For 8 crystals of space group Fmm2 that contain sulfur, the Poisson's ratio and density were calculated with MACE-MPA-0. The calculations were run in MACE 0.3.16, and the results are collected in the table below.

```
crystal       Poisson's ratio  density (g/cm³)
Cu2HgSnSe2S2            0.350            5.860
CdCu2SnSe2S2            0.346            5.133
GaCd2AgSe2S2            0.353            4.969
Mg2ZnHgTe2S2            0.325            4.596
Ca2Ti2SO5               0.284            3.316
SiSnS4                  0.253            2.551
Na4Mg2Se3S              0.300            2.419
Na4Mg2SeS3              0.288            1.979
```

In general, the Poisson's ratio rises with the density, though not in every case. The tendency does not hold for Ca2Ti2SO5 and Na4Mg2Se3S. Of the two, Ca2Ti2SO5 has the higher density, at 3.316 g/cm³ compared with 2.419 g/cm³. Its Poisson's ratio, however, is lower: 0.284 compared with 0.300. Averaged over the 5 crystals that contain selenium, the Poisson's ratio is 0.327. The remaining crystals average 0.287.